Calculated values of distance to the site's neighbours and change in volume per atom for arsenic-doped crystals

Using the unnamed code with PBEsol, the distance to the site's neighbours and change in volume per atom were calculated for 10 arsenic-doped crystals, and the table below presents them side by side.

| crystal | crystal structure | defect | mean distance to neighbours (Å) | change in volume (%) |
|---|---|---|---|---|
| ZnWO4 | P2/c | As-doped, cell of 24 atoms | 2.354 | 23.654 |
| TiZnO3 | R3c | As-doped, cell of 40 atoms | 2.403 | 5.047 |
| HfNb3O6 | R-3 | As-doped, cell of 40 atoms | 2.497 | 2.063 |
| ZnGa2S4 | P-42m | As-doped, cell of 28 atoms | 2.411 | 1.321 |
| In2S3 | R-3c | As-doped, cell of 30 atoms | 2.699 | 1.175 |
| Co3Si | P6_3/mmc | As-doped, cell of 24 atoms | 2.454 | 0.927 |
| GeSn | wurtzite | As-doped, cell of 36 atoms | 2.700 | 0.416 |
| AlP | NiAs type | As-doped, −0.5% biaxial strain in the (0001) plane, cell of 72 atoms | 2.571 | 0.222 |
| Sr5TeSe4 | I4/m | As-doped, cell of 40 atoms | 3.143 | 0.188 |
| Ti3SiC2 | P6_3/mmc | As-doped, cell of 48 atoms | 2.681 | 0.136 |

- A general trend links the two properties, in that a larger distance to the site's neighbours usually comes with a smaller change in volume per atom.
- Compare As-doped In2S3 with As-doped AlP: As-doped In2S3 has the larger distance to the site's neighbours, 2.699 Å against 2.571 Å, while its change in volume per atom of 1.175 % is larger than the 0.222 % of As-doped AlP.
- A mean distance to the site's neighbours of 2.389 Å is found for the 3 crystals that contain zinc, against 2.678 Å for all the rest.